**Crystals that contain oxygen: band gap, effective hole mass and effective electron mass**

revTPSS calculations in VASP 6.6.1 gave the band gap, effective hole mass and effective electron mass listed here for 6 crystals that contain oxygen. Relaxation of the structures was done earlier with r2SCAN+rVV10, not with the method used here. Mean atomic masses come from the formulas, not from the calculations.

| crystal | structure | band gap (eV) | mean atomic mass (u) | hole mass (mₑ) | electron mass (mₑ) |
|---|---|---|---|---|---|
| SnO | Cmce | 1.2 | 67 | 0.72 | 0.3 |
| CdH2O2 | P-3m1 | 1.7 | 29 | 1.12 | 0.3 |
| MnH2O2 | P-3m1 | 0.5 | 18 | 1.17 | 0.4 |
| MgH2O2 | P-3m1 | 4.8 | 12 | 1.24 | 0.4 |
| CaH2O2 | P-3m1 | 4.5 | 15 | 1.24 | 0.5 |
| AgCNO | Cm | 2.3 | 37 | 1.58 | 1.0 |

Where the effective hole mass is larger, the effective electron mass is usually larger too.